For 16 films that contain nitrogen we calculated the minimum direct gap, electron affinity and ionisation energy with PBE in VASP, and the table collects the results. We took the structures as relaxed with PBEsol and did not relax them again.

| crystal | crystal structure | film | minimum direct gap (eV) | electron affinity (eV) | ionisation energy (eV) |
|---|---|---|---|---|---|
| ScAl2InN4(11-20) | P3m1 | 8.3 Å | 1.44 | 3.312 | 4.750 |
| Al5Ga3In2N10(11-20) | – | 8 Å, In at the surface | 1.44 | 3.809 | 5.182 |
| LiMgN(001) | Pnma | 7.5 Å | 0.45 | 2.636 | 2.785 |
| BaHfN2(11-20) | R3m | 3.6 Å | 1.02 | 2.131 | 3.146 |
| Sn3N4(0001) | P6_3/m | 3.4 Å | 1.37 | 4.821 | 6.066 |
| ScIn2N3(110) | – | 11 Å, Sc at the surface | 0.70 | 2.844 | 3.473 |
| SrSiN2(010) | P2_1/c | 3.6 Å | 1.49 | 1.702 | 3.188 |
| Si15P2N18(0001) | – | 7 Å, P at the surface | 1.75 | 4.300 | 5.781 |
| MgGeN2(11-20) | R-3m | 7.4 Å | 0.33 | 3.938 | 4.273 |
| Si2N2O(010) | – | 8 Å, N at the surface | 3.14 | 3.499 | 6.539 |
| Ge2N2O(010) | Cmc2_1 | 8.7 Å | 1.69 | 4.873 | 6.568 |
| CaScTlN2(11-20) | R3m | 5.1 Å | 1.15 | 2.521 | 3.665 |
| Al2PN(11-20) | R3m | 8.6 Å | 0.98 | 4.271 | 4.977 |
| Ca2NCl(11-20) | R-3m | 10.9 Å | 1.33 | 1.658 | 2.951 |
| Si15As2N18(0001) | – | 7 Å, As at the surface | 1.29 | 4.148 | 5.325 |
| Si3N4(0001) | P6_3/m | 7.3 Å | 1.92 | 3.846 | 5.765 |

The minimum direct gap is largest for Si2N2O(010) (3.14 eV) and smallest for MgGeN2(11-20) (0.33 eV). If you sort by minimum direct gap, the ionisation energy tends to climb along with it. It is a tendency, not a strict rule. Not every pair fits. For SrSiN2(010) the minimum direct gap is 1.49 eV and for Al2PN(11-20) it is 0.98 eV, so SrSiN2(010) is ahead there. Its ionisation energy, however, is lower: 3.188 eV for SrSiN2(010), 4.977 eV for Al2PN(11-20). For the 5 crystals that contain silicon, the minimum direct gap averages 1.92 eV, compared with 1.08 eV for the remaining ones.